Calculated values of density of states near the Fermi level, degree of spin polarisation near the Fermi level and maximum atomic spin moment for crystals of three elements

The table lists the density of states near the Fermi level, degree of spin polarisation near the Fermi level and maximum atomic spin moment of 15 crystals of three elements, which we calculate with PW91 in GPAW 26.7.0. Before these calculations, PBE relaxes all crystal structures. Unlike the other columns, the mean atomic mass follows directly from the formula.

| crystal | structure | DOS within 0.2 eV of the Fermi level (states/eV per atom) | mean atomic mass (u) | degree of spin polarisation (%) | max. spin moment of an atom (μB) |
|---|---|---|---|---|---|
| TiCo4W | F-43m | 1.596 | 78 | 16 | 0.408 |
| Ru4SiGe | P-6m2 | 1.419 | 84 | 23 | 0.416 |
| InCo4Ge | P-6m2 | 1.731 | 71 | 64 | 1.292 |
| LaFeSi | I4_1md | 1.236 | 74 | 42 | 1.681 |
| Fe4Co3Ni | P4/mmm | 1.045 | 57 | 72 | 2.760 |
| VRuSi | P-62m | 1.159 | 60 | 16 | 0.454 |
| VWO4 | I-4m2 | 0.493 | 50 | 77 | 1.942 |
| MnRh2Ge | Heusler | 0.527 | 83 | 11 | 3.590 |
| Ni2AuIr | Pmmm | 1.478 | 127 | 1 | 0.302 |
| AlCo4Ge | P-6m2 | 1.604 | 56 | 62 | 1.041 |
| CsCuCl3 | P6_3/mmc | 0.824 | 61 | 98 | 0.531 |
| VPtSi | P-62m | 0.573 | 91 | 10 | 0.999 |
| Fe4Co3Pt | Cmmm | 0.984 | 74 | 69 | 2.797 |
| AlCo2Cu | P4/mmm | 1.250 | 52 | 73 | 0.664 |
| CeIn5Rh | P4/mmm | 1.174 | 117 | 49 | 0.555 |

In most cases, a higher degree of spin polarisation near the Fermi level goes with a lower mean atomic mass. The tendency does not hold for Fe4Co3Pt and VRuSi. Although Fe4Co3Pt has the higher degree of spin polarisation near the Fermi level of the two, 69 % against 16 %, its mean atomic mass of 74 u is higher than the 60 u of VRuSi. Averaged over the 4 crystals that contain silicon, the degree of spin polarisation near the Fermi level is 23 %, against 54 % for the remaining crystals.